# Computed values: band gaps of crystals of space group P4/nmm that contain barium

In this example, the unnamed code and PBE were used to calculate the band gaps for 6 crystals of space group P4/nmm that contain barium, and the results are collected in the table below. The column with the mean atomic mass is worked out from the formula and is not an output of the calculations. With PBE, calculated band gaps usually come out smaller than measured ones.

```
crystal  band gap (eV)  mean atomic mass (u)
CsBa              0.00                   135
BaMgSbF           1.24                    76
BaMgAsF           1.57                    64
BaLiMnF           0.00                    55
BaMgPF            1.78                    53
BaHF              3.58                    52
```

- One trend stands out: when the mean atomic mass is higher, the band gap is in most cases smaller.
- Exceptions do occur, such as BaMgSbF compared with BaLiMnF. With 76 u against 55 u, BaMgSbF has the higher mean atomic mass, but its band gap (1.24 eV) is larger than that of BaLiMnF (0.00 eV).
- Here is a series in which only one element moves down its group: BaMgPF 1.78 eV, BaMgAsF 1.57 eV, BaMgSbF 1.24 eV. The band gap drops with each step.
- Compare BaMgPF and BaHF: their mean atomic mass is nearly the same (53 u and 52 u), but their band gap differs clearly (1.78 eV and 3.58 eV).